We calculated the maximum zone-centre phonon frequency without LO shift and density of 14 crystals that contain oxygen with PET-MAD-S 1.6+D3(BJ), using UPET 0.3.1. The results are collected in the table.

```
crystal                    max. phonon at Γ, no LO shift (cm⁻¹)  density (g/cm³)
PbO (P4/nmm)                                             418.47            8.932
PtO2 (CdI2 type)                                         565.53           10.974
ZnCdO2 (R3m)                                             588.46            6.353
ZnSnO3 (R3m)                                             600.11            6.611
BaSnO3 (cubic perovskite)                                621.84            7.228
SrRu2O6 (P-31m)                                          659.90            5.301
GaInO3 (P6_3/mmc)                                        680.69            6.770
PtO (P4_2/mmc)                                           691.28           13.892
Ba2SnPbO6 (Fm-3m)                                        730.87            7.779
KTaO3 (R-3)                                              787.18            5.953
Ca2ZrSnO6 (Fm-3m)                                        893.76            4.812
CdMoTeO6 (P-42_1m)                                       937.47            5.761
AgNO2 (Imm2)                                            1291.78            4.923
CO2 (P6_222)                                            1299.47            3.045
```

The density was highest for PtO (13.892 g/cm³) and lowest for CO2 (3.045 g/cm³). On the whole, the maximum zone-centre phonon frequency without LO shift tended to be lower where the density was higher. The trend did not hold for PtO and ZnCdO2: PtO had the higher density (13.892 g/cm³, against 6.353 g/cm³ for ZnCdO2), but its maximum zone-centre phonon frequency without LO shift, 691.28 cm⁻¹, was higher than that of ZnCdO2, 588.46 cm⁻¹.